### Computed Poisson's ratio, shear modulus, volume per atom and longitudinal speed of sound: crystals of space group Cmmm

The table lists Poisson's ratio, shear modulus, volume per atom and longitudinal speed of sound for 13 crystals of space group Cmmm, calculated with PET-OMat-S in UPET.

```
crystal       Poisson's ratio  shear modulus (GPa)  volume per atom (Å³)  longitudinal speed of sound (km/s)
Al2In2SbAs2P             0.36                 20.2                  22.0                                4.08
YNi2Pt3                  0.32                 65.9                  16.4                                4.36
Nb3MoO8                  0.32                 78.4                  12.4                                7.31
Ti3MoN4                  0.31                128.4                   9.7                                8.53
NbV3O8                   0.30                 97.1                  10.9                                8.55
Ag2Ir3Ru5                0.30                109.4                  14.7                                5.09
Al6CoRh5                 0.29                 91.0                  13.2                                6.32
TiNbMn2O8                0.29                 91.0                  11.0                                7.98
ZrHfCo4Si4               0.27                 98.7                  13.5                                6.39
ZrTi2N3                  0.26                138.0                  10.6                                8.49
TaAl6W                   0.24                 82.3                  15.6                                5.86
CrWSi4                   0.19                162.2                  12.9                                7.53
MnFeNiPt                 0.00                104.0                  12.1                                4.08
```

Broadly, a crystal with a larger volume per atom has a lower longitudinal speed of sound. An exception: ZrHfCo4Si4 has the larger volume per atom (13.5 Å³ against 12.1 Å³ for MnFeNiPt) but a higher longitudinal speed of sound (6.39 km/s against 4.08 km/s). Values of volume per atom run from 9.7 Å³ (Ti3MoN4) up to 22.0 Å³ (Al2In2SbAs2P). Averaged over the 3 crystals that contain aluminium, the volume per atom is 16.9 Å³. For the rest it is 12.4 Å³. These calculations say nothing about whether all of the crystals can be made. Some are known only on paper.